**Computed lattice parameter c and mean nearest-neighbour distance for a set of crystals of space group P31m**

Here you find 17 crystals of space group P31m with their lattice parameter c and mean nearest-neighbour distance, each calculated with r2SCAN in GPAW 26.7.0.

\begin{tabular}{lrr}
\hline
crystal & c (Å) & mean nearest-neighbour distance (Å) \\
\hline
Al5GaN6 & 5.03 & 1.90 \\
TaNb2Cr3N6 & 5.54 & 1.93 \\
Al6As3P2N & 6.23 & 2.20 \\
GePb6C5 & 6.32 & 2.33 \\
Zn6P3I2Br & 7.28 & 2.39 \\
Si8GeSn3 & 6.71 & 2.43 \\
Zn6Te5S & 6.93 & 2.51 \\
SiGe8Sn3 & 6.86 & 2.51 \\
Zn3CdHg2Te3Se3 & 7.19 & 2.61 \\
Cd3Te2Se & 7.41 & 2.73 \\
Mg3ZnCd2Te6 & 7.43 & 2.74 \\
ZnCd5Te6 & 7.49 & 2.75 \\
PtPb2 & 6.16 & 2.81 \\
Ca6P3Br2Cl & 7.47 & 2.83 \\
Ca6As3Br2Cl & 7.50 & 2.87 \\
Ca6Sb3Br2Cl & 7.57 & 2.96 \\
Ca6Bi3Br2Cl & 7.59 & 2.98 \\
\hline
\end{tabular}

- The mean nearest-neighbour distance ranges from 1.90 Å for Al5GaN6 up to 2.98 Å for Ca6Bi3Br2Cl.
- Sort the table by lattice parameter c, and the mean nearest-neighbour distance mostly increases along with it.
- Zn6P3I2Br and PtPb2 go against the tendency. The lattice parameter c of Zn6P3I2Br is larger (7.28 Å, compared with 6.16 Å), and still its mean nearest-neighbour distance is smaller: 2.39 Å compared with 2.81 Å.
- Down one group, the mean nearest-neighbour distance rises steadily: Ca6P3Br2Cl 2.83 Å, Ca6As3Br2Cl 2.87 Å, Ca6Sb3Br2Cl 2.96 Å, Ca6Bi3Br2Cl 2.98 Å.